# Phosphorus-doped crystals: distance to the site's neighbours and change in volume per atom

Calculated distance to the site's neighbours and change in volume per atom are given for 17 phosphorus-doped crystals. The calculations used PBE and were run in GPAW 26.7.0.

| crystal | crystal structure | defect | mean distance to neighbours (Å) | change in volume (%) |
|---|---|---|---|---|
| Si2Sn | P-3m1 | P-doped, cell of 24 atoms | 2.542 | -0.4 |
| ZrHfTi2O8 | Pm | P-doped, cell of 24 atoms | 2.530 | -5.3 |
| SiGe7 | R3m | P-doped, cell of 32 atoms | 2.482 | 0.7 |
| Si3Ge11 | R3m | P-doped, cell of 42 atoms | 2.469 | 0.8 |
| Si3Ge7 | R3m | P-doped, cell of 40 atoms | 2.468 | 0.4 |
| MnS | rock salt | P-doped, cell of 32 atoms | 2.464 | -2.3 |
| SiGe5Sn2 | P3m1 | P-doped, cell of 32 atoms | 2.457 | -1.8 |
| SiGe | P3m1 | P-doped, cell of 24 atoms | 2.422 | -0.1 |
| Si7Ge9 | P3m1 | P-doped, cell of 48 atoms | 2.412 | 0.0 |
| SiGe4 | I-4m2 | P-doped, cell of 50 atoms | 2.389 | -0.1 |
| Si3Ge2 | C2/m | P-doped, cell of 30 atoms | 2.386 | -0.7 |
| Si4Ge | R-3m | P-doped, cell of 30 atoms | 2.370 | -0.7 |
| Si13Ge | R3m | P-doped, cell of 42 atoms | 2.362 | -0.6 |
| Si9Ge | R3m | P-doped, cell of 30 atoms | 2.360 | -0.8 |
| Si7Ge | P-4m2 | P-doped, −3% biaxial strain in the (001) plane, cell of 32 atoms | 2.343 | -0.3 |
| Mg3ZnO4 | P4/mmm | P-doped, +1.6% biaxial strain in the (001) plane, cell of 32 atoms | 2.333 | 2.7 |
| SiC | P6_3mc | P-doped, cell of 48 atoms | 1.845 | -0.4 |

No clear dependence of the distance to the site's neighbours on the change in volume per atom can be read from the table. Of the crystals listed, P-doped Si2Sn has the largest distance to the site's neighbours, at 2.542 Å, and P-doped SiC the smallest, at 1.845 Å.